# Tungsten vacancies: outward shift of the neighbours, defect formation energy and maximum shift of a host atom

Here are the outward shift of the neighbours, defect formation energy and maximum shift of a host atom for 9 tungsten vacancies. All values were calculated with r2SCAN+rVV10, using VASP.

| crystal | crystal structure | defect | mean outward shift of neighbours (Å) | defect formation energy (eV) | max. shift of a host atom (Å) |
|---|---|---|---|---|---|
| NbW2SnS8 | P-6m2 | W vacancy, cell of 35 atoms | 0.09 | 5.161 | 0.323 |
| NbW2MoSe8 | Pmm2 | W vacancy (site 2 of 2), cell of 23 atoms | 0.01 | 5.072 | 0.070 |
| WTeS | P-6m2 | W vacancy (next to 6 S), cell of 35 atoms | 0.20 | 5.033 | 0.235 |
| WSeS | P-6m2 | W vacancy (next to 6 Se), cell of 23 atoms | -0.02 | 4.976 | 0.089 |
| W2Te2SeS | P3m1 | W vacancy (next to 3 S and 3 Se), cell of 23 atoms | 0.05 | 4.956 | 0.144 |
| NbW3Se8 | Pmm2 | W vacancy (site 3 of 3), cell of 23 atoms | 0.05 | 3.674 | 0.158 |
| W2TeSe3 | P3m1 | W vacancy (site 3 of 4), cell of 35 atoms | -0.04 | 3.502 | 0.184 |
| W4TeSe7 | P3m1 | W vacancy (site 1 of 4), cell of 35 atoms | -0.04 | 3.450 | 0.200 |
| WTe2 | P6_3/mmc | W vacancy, cell of 23 atoms | -0.04 | 2.362 | 0.335 |

If you separate the 4 crystals that contain sulfur from the others, the mean outward shift of the neighbours comes to 0.08 Å for them and -0.01 Å for the rest. As a rule, a larger outward shift of the neighbours goes with a higher defect formation energy in this table, with some exceptions. Compare the W vacancy in NbW3Se8 and the W vacancy in WSeS: the outward shift of the neighbours is larger for the W vacancy in NbW3Se8 (0.05 Å, against -0.02 Å), but the defect formation energy is lower (3.674 eV, against 4.976 eV).